We calculated the surface energy and mean nearest-neighbour distance of 9 films that contain nitrogen with WC, using SIESTA, and collected the results in the table below.

| crystal | crystal structure | film | surface energy (J/m²) | mean nearest-neighbour distance (Å) |
|---|---|---|---|---|
| CdCN2(110) | I-42d | 6.9 Å | 0.3 | 1.471 |
| Si3N4(0001) | P6_3/m | 7.3 Å | 3.0 | 1.690 |
| FeN(110) | zinc blende | 7.5 Å | 1.8 | 1.777 |
| TiMoN(110) | I4_1md | 7.4 Å | 3.1 | 1.985 |
| SrLi4N2(110) | I4_1/amd | 5.4 Å | 1.3 | 2.000 |
| ScInN2(110) | P4/mmm | 9.1 Å | 1.1 | 2.222 |
| In2PN(11-20) | P3m1 | 7.8 Å | 0.5 | 2.229 |
| ZrN(10-10) | NiAs type | 11.0 Å | 2.5 | 2.242 |
| In3As2N(100) | Imm2 | 6.0 Å | 0.7 | 2.321 |

Sorting by mean nearest-neighbour distance leaves the surface energy scattered without a visible pattern. In2PN(11-20) and ZrN(10-10) are almost level in mean nearest-neighbour distance, at 2.229 Å and 2.242 Å. In surface energy they are well apart, at 0.5 J/m² and 2.5 J/m².